### Overview of minimum direct gaps in crystals of space group Cmcm

The table lists the minimum direct gaps of 14 crystals of space group Cmcm, calculated with r2SCAN+rVV10 in VASP. A prior relaxation with PBEsol provided the crystal structures for these calculations. The mean atomic mass is not a calculated result but follows from the formula.

```
crystal	minimum direct gap (eV)	mean atomic mass (u)
TaCuO3	1.41	58.5
TaNbO5	1.76	50.6
TaSbO5	1.77	54.7
ZrH4	1.94	19.1
Ti3N2O3	1.99	27.5
TlAg2I3	2.56	133.5
CsAg2I3	2.77	121.6
Zr3N2O3	3.42	43.7
Hf3N2O3	3.96	76.4
LiTaO3	4.28	47.2
CdSO4	4.34	34.7
SrHfO3	4.60	62.8
MgSO4	6.42	20.1
CaSO4	7.30	22.7
```

Sorting by mean atomic mass gives no clear order in minimum direct gap. The series Ti3N2O3 1.99 eV, Zr3N2O3 3.42 eV, Hf3N2O3 3.96 eV changes only one element, down its group, and the minimum direct gap increases each time. The minimum direct gap ranges from 1.41 eV for TaCuO3 to 7.30 eV for CaSO4. Averaged over the 3 crystals that contain sulfur, the minimum direct gap is 6.02 eV, compared with 2.77 eV for the rest.